### Crystals that contain oxygen: minimum direct gaps

For 10 crystals that contain oxygen, the minimum direct gaps below were calculated with LDA (VWN) in FLEUR. Structure relaxation was done separately, with HSE06. No calculation enters the mean atomic mass, which follows from the formula.

```
crystal     structure  mean atomic mass (u)  minimum direct gap (eV)
KNbO3            P4mm                    36                      2.5
Cs2Rb2Br2O     I4/mmm                    88                      0.3
ScAuO2       P6_3/mmc                    68                      1.9
GaCuO2           R-3m                    41                      1.6
Cd2SnO4          Pbam                    58                      0.5
V2Zn2O7          C2/m                    31                      2.6
MgO         rock salt                    20                      4.7
LuAuO2       P6_3/mmc                   101                      2.5
SnO2           rutile                    50                      1.0
BeO          P4_2/mnm                    13                      7.2
```

- The minimum direct gap is largest for BeO (7.2 eV) and smallest for Cs2Rb2Br2O (0.3 eV).
- As a rule, a higher mean atomic mass goes with a smaller minimum direct gap in this table.
- LuAuO2 runs against this: its mean atomic mass is higher than that of SnO2 (101 u against 50 u), but its minimum direct gap is larger (2.5 eV against 1.0 eV).